### Calculated c-axis product of resistivity and mean free path and density of crystals that contain nickel

This page gathers c-axis product of resistivity and mean free path and density for 8 crystals that contain nickel. None of these numbers are measured. They come from PBEsol calculations run in VASP 6.6.1. The mean atomic mass column is not computed by the method. It is fixed by the formula of each crystal.

| crystal | structure | c-axis product of resistivity and mean free path (×10⁻¹⁶ Ω m²) | density (g/cm³) | mean atomic mass (u) |
|---|---|---|---|---|
| NiPd | R-3m | 4.8 | 10.790 | 82.56 |
| In4NiAu | P4/mmm | 11.7 | 9.371 | 119.16 |
| ZrNiGe | P6_3mc | 45.8 | 7.932 | 74.18 |
| NiPt | P-3m1 | 5.6 | 16.092 | 126.89 |
| NiTc | P4/mmm | 4.9 | 10.721 | 77.85 |
| AlNiCu2 | R-3m | 12.4 | 7.392 | 53.19 |
| FeNi2Rh | R-3m | 11.3 | 9.873 | 69.04 |
| Ti3Ni | R-3m | 17.1 | 5.629 | 50.57 |

Among these crystals, ZrNiGe has the largest c-axis product of resistivity and mean free path (45.8 ×10⁻¹⁶ Ω m²) and NiPd the smallest (4.8 ×10⁻¹⁶ Ω m²). If you compare pairs of crystals, the one with the higher density mostly has the smaller c-axis product of resistivity and mean free path. The tendency does not hold for ZrNiGe and AlNiCu2. The density of ZrNiGe is 7.932 g/cm³ and that of AlNiCu2 is 7.392 g/cm³, but the c-axis product of resistivity and mean free path of ZrNiGe (45.8 ×10⁻¹⁶ Ω m²) is larger than that of AlNiCu2 (12.4 ×10⁻¹⁶ Ω m²).